### Calculated formation energy, minimum direct gap, elastic constant C11 and mean nearest-neighbour distance of crystals that contain tin

The formation energy, minimum direct gap, elastic constant C11 and mean nearest-neighbour distance given below for 10 crystals that contain tin were obtained from rev-vdW-DF2 calculations performed with CP2K 2026.2.

| crystal | structure | formation energy (eV/atom) | minimum direct gap (eV) | C11 (GPa) | mean nearest-neighbour distance (Å) |
|---|---|---|---|---|---|
| SnBiSbTe4 | R3m | −0.228 | 0.266 | 69.97 | 3.14 |
| GeSnTeSe | R3m | −0.326 | 0.403 | 81.63 | 2.89 |
| GeSnS2 | R3m | −0.464 | 0.335 | 93.92 | 2.71 |
| HfSnS4 | P-3m1 | −1.098 | 1.604 | 135.96 | 2.58 |
| PtSnS4 | P3m1 | −0.470 | 1.341 | 153.31 | 2.51 |
| PtSnS4 | P-3m1 | −0.452 | 1.287 | 158.51 | 2.51 |
| Pt2SnS6 | P-31m | −0.554 | 1.021 | 160.85 | 2.43 |
| Sn3N4 | I-43d | 0.314 | 0.399 | 122.95 | 2.09 |
| SiSnC2 | P-6m2 | 1.149 | 0.626 | 291.40 | 1.95 |
| SnC3 | P-4m2 | 1.546 | 0.599 | 379.89 | 1.82 |

On the whole, the mean nearest-neighbour distance tends to be smaller where the elastic constant C11 is higher. The trend does not hold for PtSnS4 (P-3m1) and Sn3N4. The elastic constant C11 is higher for PtSnS4 (P-3m1) (158.51 GPa) than for Sn3N4 (122.95 GPa), but the mean nearest-neighbour distance of PtSnS4 (P-3m1), 2.51 Å, is larger than the 2.09 Å of Sn3N4. The values of elastic constant C11 span the interval between 69.97 GPa, for SnBiSbTe4, and 379.89 GPa, for SnC3.